The table below gives the gap between filled and empty levels and maximum atomic spin moment of 8 point defects in crystals that contain nitrogen, calculated with PBEsol in VASP.

```
crystal     crystal structure                                                                 defect  gap between filled and empty levels (eV)  max. spin moment of an atom (μB)
Si3N4                   Fd-3m                                                               4.17% Fe                                      0.44                             1.743
GaAlN2                     Cm  Ga vacancy, −1% biaxial strain in the (11-20) plane, cell of 31 atoms                                      0.27                             0.423
ZnCN2                   I-42d                                             Ge-doped, cell of 32 atoms                                      0.18                             0.254
SiGeN2O                  P2_1                                                                16.7% B                                      0.08                             0.246
MgScGaSnN4                 Pm    Si-doped, +3.6% biaxial strain in the (100) plane, cell of 32 atoms                                      0.06                             0.217
HfNF             half-Heusler                                              Y-doped, cell of 48 atoms                                      0.00                             0.075
Sc2Al2InN5                R3m                                           In vacancy, cell of 39 atoms                                      0.00                             0.141
AlN                  wurtzite                                                               12.5% Zn                                      0.00                             0.151
```

In most cases, a crystal whose maximum atomic spin moment is larger also has a larger gap between filled and empty levels.